## Effective electron mass and minimum direct gap of crystals of three elements

The effective electron mass and minimum direct gap of 15 crystals of three elements were calculated with r2SCAN+rVV10 in VASP 6.6.1, and the results are collected in the following table. All values refer to crystal structures that had been relaxed with rev-vdW-DF2 in an earlier step. The mean atomic mass is included for reference. It is derived from the formula rather than from the calculations.

```
crystal            electron mass (mₑ)  minimum direct gap (eV)  mean atomic mass (u)
HfPtS4 (P2/m)                   0.440                     1.14                  83.6
GePbS2 (Pmc2_1)                 0.337                     1.49                  86.0
Al2SeS (P-6m2)                  0.509                     2.70                  41.2
SrSnO2 (P4mm)                   0.497                     1.44                  59.6
In2Ge2O5 (P-3m1)                0.208                     0.63                  50.5
WMoO4 (P-6m2)                   0.643                     1.46                  57.3
Sn3Se5S (P3m1)                  0.307                     1.08                  87.0
Ge2SeS (Amm2)                   0.277                     0.96                  64.1
In2IBr (Amm2)                   0.237                     1.43                 109.1
BaSnO2 (P4mm)                   0.342                     1.36                  72.0
CdSnS2 (P-6m2)                  0.253                     0.69                  73.8
InB2N3 (P6_3/mcm)               0.814                     2.65                  29.7
GeSnS2 (Pmn2_1)                 0.248                     1.30                  63.9
BaGeF4 (P4/nmm)                 0.680                     4.34                  47.7
Pb3SeO6 (P2_1/m)                1.128                     2.61                  79.7
```

With 4.34 eV, BaGeF4 has the largest minimum direct gap of all entries, whereas the minimum direct gap of In2Ge2O5, 0.63 eV, is the smallest. Effective electron mass and minimum direct gap are positively correlated in this set: crystals whose effective electron mass is larger mostly have a larger minimum direct gap. The trend does not hold for Sn3Se5S and In2IBr. Although the effective electron mass of Sn3Se5S, 0.307 mₑ, is larger than that of In2IBr, 0.237 mₑ, the minimum direct gap of Sn3Se5S (1.08 eV) is smaller than that of In2IBr (1.43 eV). The tendency is also not followed by HfPtS4 relative to GePbS2. The effective electron mass is larger for HfPtS4 (0.440 mₑ) than for GePbS2 (0.337 mₑ), whereas the minimum direct gap is smaller for HfPtS4 (1.14 eV) than for GePbS2 (1.49 eV).